Computed volume per atom, band gap, formation energy and effective electron mass of crystals that contain selenium

Here are the volume per atom, band gap, formation energy and effective electron mass for 8 crystals that contain selenium. All values were calculated with PW91, using SIESTA 5.4.2.

```
crystal            volume per atom (Å³)  band gap (eV)  formation energy (eV/atom)  electron mass (mₑ)
La4Se3S2O2 (Amm2)                  25.8          0.995                     −2.2187                0.39
GeSe4C (Cc)                        27.8          1.089                      0.2893                1.25
Rb2K2Se3S3 (Cm)                    32.1          0.721                     −0.9204                0.53
ZnHgSe2O8 (Pm)                     13.5          1.166                     −0.6372                0.29
ZnHgSeSO8 (Pm)                     12.9          1.612                     −0.9834                0.38
Zn6SeS5 (P3m1)                     20.6          1.742                     −0.8948                0.16
Cd7SeS6 (R3m)                      26.8          0.750                     −0.6723                0.11
ZnIn2Se4 (Aem2)                    28.0          0.876                     −0.6152                0.11
```

There is a general tendency for the band gap to fall as the volume per atom rises, though not in every case. GeSe4C and La4Se3S2O2 go against this. The volume per atom of GeSe4C is larger (27.8 Å³ against 25.8 Å³), but its band gap is larger than that of La4Se3S2O2 (1.089 eV against 0.995 eV). For the 3 crystals that contain oxygen, the average volume per atom is 17.4 Å³. For all the others it is 27.1 Å³. Rb2K2Se3S3 has the largest volume per atom in the table, 32.1 Å³, and ZnHgSeSO8 the smallest, 12.9 Å³.